## Calculated elastic constant C13, shear modulus and Poisson's ratio of crystals that contain boron

Each row of the table is one of 9 crystals that contain boron. The elastic constant C13, shear modulus and Poisson's ratio are given for each. The calculations used MACE-MPA-0 and were run in MACE 0.3.16.

\begin{tabular}{lrrr}
\hline
crystal & C13 (GPa) & shear modulus (GPa) & Poisson's ratio \\
\hline
BAsO4 (I-4) & 38.35 & 41 & 0.16 \\
LaIn2BO6 (R32) & 57.18 & 18 & 0.41 \\
VPbB2O6 (R-3) & 71.20 & 39 & 0.32 \\
HoB2 (P6/mmm) & 78.91 & 151 & 0.16 \\
Zn2AgBO4 (I-42m) & 122.23 & 50 & 0.35 \\
Al2RuB6 (R-3m) & 161.58 & 49 & 0.40 \\
LiCo6B4 (P-6m2) & 162.35 & 100 & 0.30 \\
Ta3Nb3B4C2 (P-3m1) & 205.81 & 188 & 0.25 \\
CoNiB2 (P4/mmm) & 281.38 & 133 & 0.34 \\
\hline
\end{tabular}

Start with the extremes. CoNiB2 has the highest elastic constant C13 in the table, at 281.38 GPa. BAsO4 has the lowest, at 38.35 GPa. There is a trend here. As the elastic constant C13 goes up, the shear modulus tends to go up too. Expect some exceptions. The trend does not hold for every pair. Compare Al2RuB6 with HoB2. The elastic constant C13 of Al2RuB6 is 161.58 GPa, that of HoB2 is 78.91 GPa. But the shear modulus of Al2RuB6 is lower, at 49 GPa against 151 GPa.